Point defects in crystals that contain silicon: distance to the site's neighbours, change in volume per atom and substitution energy

The table below lists distance to the site's neighbours, change in volume per atom and substitution energy for 13 point defects in crystals that contain silicon. All values are calculated, using PET-MAD-S 1.6 in UPET.

| crystal | crystal structure | defect | mean distance to neighbours (Å) | change in volume (%) | substitution energy (eV) |
|---|---|---|---|---|---|
| Hg2SiGeP4 | I-4 | C-doped, cell of 40 atoms | 2.09 | -2.43 | 2.2 |
| BaSi2 | P4_332 | La-doped, cell of 24 atoms | 3.29 | -1.99 | -0.1 |
| KLaSiS4 | P2_1/m | Y-doped, cell of 28 atoms | 2.81 | -0.99 | 0.4 |
| WSi2 | I4/mmm | V-doped, cell of 27 atoms | 2.57 | -0.77 | -0.4 |
| Si13Ge3 | Cm | P-doped, cell of 32 atoms | 2.38 | -0.42 | 0.1 |
| Si4GeC3 | P-43m | N-doped, cell of 32 atoms | 1.98 | -0.38 | -0.4 |
| Pd2Si | P-62m | Al-doped, cell of 27 atoms | 2.52 | 0.52 | -0.2 |
| ZnSiP2 | I-42d | Ge-doped, cell of 32 atoms | 2.32 | 0.67 | 0.5 |
| Si3Ge | R-3 | In-doped, cell of 32 atoms | 2.65 | 1.43 | 0.4 |
| TiSi | Cmmm | Zr-doped, cell of 32 atoms | 2.85 | 1.54 | 0.2 |
| NiSi2 | fluorite | As-doped, cell of 24 atoms | 2.38 | 2.10 | 1.2 |
| CuPdSi2Ge2 | R3m | In-doped, cell of 24 atoms | 2.82 | 2.11 | -0.6 |
| WSiC2 | P3m1 | P-doped, cell of 32 atoms | 2.18 | 3.37 | 0.9 |

The change in volume per atom ranges from -2.43 % for C-doped Hg2SiGeP4 to 3.37 % for P-doped WSiC2. I looked for a relation between substitution energy and change in volume per atom. In this table there isn't a clear one.